### Work function and density of states near the Fermi level computed for films with (110) faces

What follows is a table of work function and density of states near the Fermi level for 18 films with (110) faces, computed with r2SCAN in VASP. The structures were not relaxed with the same method. That step had been done with PBEsol beforehand.

| crystal | crystal structure | film | work function (eV) | DOS within 0.2 eV of the Fermi level (states/eV per atom) |
|---|---|---|---|---|
| V(110) | bcc | 16.7 Å | 4.9 | 1.55 |
| CsRb3(110) | Fm-3m | 12.0 Å | 2.2 | 0.90 |
| MnCo(110) | CsCl type | 9.9 Å | 4.5 | 0.87 |
| WMoN(110) | I4_1md | 6.0 Å | 4.2 | 0.74 |
| AlNi2Cu(110) | Pmm2 | 4.2 Å | 4.8 | 0.67 |
| WMoSi4(110) | Cmme | 3.9 Å | 5.0 | 0.60 |
| RuO2(110) | Pa-3 | 5.1 Å | 4.9 | 0.56 |
| CoNiSi4(110) | I4_1/amd | 5.7 Å | 5.0 | 0.55 |
| NbAs2(110) | I4/mmm | 7.2 Å | 4.5 | 0.53 |
| NiGe(110) | Pnma | 5.8 Å | 4.6 | 0.52 |
| TiNbGe4(110) | F222 | 4.3 Å | 4.4 | 0.51 |
| W6C5(110) | C2/m | 4.4 Å | 4.3 | 0.49 |
| Li2GaRh(110) | F-43m | 4.2 Å | 3.4 | 0.42 |
| TiIrSi2(110) | Pmc2_1 | 8.9 Å | 4.7 | 0.41 |
| LiAl2Rh(110) | Heusler | 10.6 Å | 4.3 | 0.40 |
| ZrSi2(110) | Cmcm | 7.1 Å | 3.0 | 0.35 |
| IrO2(110) | Pa-3 | 3.4 Å | 5.1 | 0.29 |
| LuH2(110) | fluorite | 5.3 Å | 2.2 | 0.29 |

In this table the work function and the density of states near the Fermi level show no clear relation to each other.